For 12 crystals with the zinc-blende structure, the band gap and lattice parameter a were calculated with LAK, using VASP, and are collected in the table.

| crystal | band gap (eV) | a (Å) |
|---|---|---|
| TaGe | 0.00 | 5.910 |
| NaAs | 0.00 | 6.555 |
| GaSb | 0.17 | 6.257 |
| CdO | 0.19 | 5.163 |
| TiGe | 0.59 | 5.946 |
| SiSn | 1.02 | 6.100 |
| BAs | 1.74 | 4.830 |
| ZnTe | 1.75 | 6.229 |
| BP | 1.78 | 4.554 |
| BeTe | 2.62 | 5.719 |
| ScN | 2.95 | 4.926 |
| AlN | 4.38 | 4.380 |

Crystals with a larger band gap mostly have a smaller lattice parameter a. Not all crystals follow this pattern. For ZnTe, the band gap is 1.75 eV and thus larger than the 0.19 eV of CdO, while the lattice parameter a of ZnTe (6.229 Å) is larger than that of CdO (5.163 Å). The crystals BAs and ZnTe have nearly the same band gap (1.74 eV and 1.75 eV) but clearly different values of lattice parameter a (4.830 Å and 6.229 Å).